### Crystals of space group Pnma that contain platinum: calculated lattice parameter a and lattice parameter b

What follows is a table of 7 crystals of space group Pnma that contain platinum with their lattice parameter a and lattice parameter b. None of the values is measured. All were calculated at the MACE-MPA-0 level using MACE.

\begin{tabular}{lrr}
\hline
crystal & a (Å) & b (Å) \\
\hline
YPt & 7.11 & 4.488 \\
ZrPtSi & 6.64 & 3.927 \\
HfPtSi & 6.55 & 3.934 \\
TiPtSi & 6.34 & 3.850 \\
Pt2Si & 6.25 & 3.730 \\
PtGe & 5.71 & 3.792 \\
PtSi & 5.56 & 3.596 \\
\hline
\end{tabular}

The lattice parameter a and the lattice parameter b tend to move together. A larger lattice parameter a usually comes with a larger lattice parameter b, but not in every case. The tendency does not always hold. For ZrPtSi the lattice parameter a is 6.64 Å, for HfPtSi it is 6.55 Å. The lattice parameter b of ZrPtSi is 3.927 Å, which is smaller than the 3.934 Å of HfPtSi. With one element exchanged for its heavier group partner each time, the lattice parameter a changes without a consistent direction: TiPtSi 6.34 Å, ZrPtSi 6.64 Å, HfPtSi 6.55 Å. The lattice parameter a spans from 5.56 Å for PtSi up to 7.11 Å for YPt.